# Fermi velocity, net spin moment per atom and degree of spin polarisation near the Fermi level of crystals of two elements

Using GPAW 26.7.0 with r2SCAN, I calculated the Fermi velocity, net spin moment per atom and degree of spin polarisation near the Fermi level of 11 crystals of two elements, as listed below. I used structures that had been relaxed beforehand with PBE. I took the mean atomic mass directly from the formula, as it did not come out of the calculations.

```
crystal   structure  mean Fermi velocity (×10⁵ m/s)  mean atomic mass (u)  net moment per atom (μB)  degree of spin polarisation (%)
MnSe      rock salt                            4.00                  67.0                      2.47                            27.94
Co3Pd         P-6m2                            3.54                  70.8                      1.45                            65.70
VSe       NiAs type                            4.07                  65.0                      1.39                            10.42
CoPd        WC type                            3.60                  82.7                      1.16                            72.88
CoAg         P4/nmm                            4.72                  83.4                      0.95                            54.27
Ni3Pt    Cu3Au type                            2.96                  92.8                      0.73                            74.60
Ni3Pd         P-6m2                            2.15                  70.6                      0.67                            82.00
NiPt         P4/mmm                            3.95                 126.9                      0.65                            64.78
NiPd      NiAs type                            2.62                  82.6                      0.57                            80.48
FeGe2        P4/mmm                            3.83                  67.0                      0.57                            36.22
AlNi3    Cu3Au type                            3.16                  50.8                      0.23                            61.55
```

There was a general tendency for a higher Fermi velocity to go with a lower degree of spin polarisation near the Fermi level. One exception was CoPd: its Fermi velocity was higher than that of AlNi3 (3.60 ×10⁵ m/s against 3.16 ×10⁵ m/s), yet its degree of spin polarisation near the Fermi level was higher (72.88 % against 61.55 %). Another exception was CoAg. Its Fermi velocity of 4.72 ×10⁵ m/s was higher than the 4.00 ×10⁵ m/s of MnSe, but its degree of spin polarisation near the Fermi level, 54.27 %, was higher than the 27.94 % of MnSe. The degree of spin polarisation near the Fermi level ranged from 10.42 % for VSe up to 82.00 % for Ni3Pd.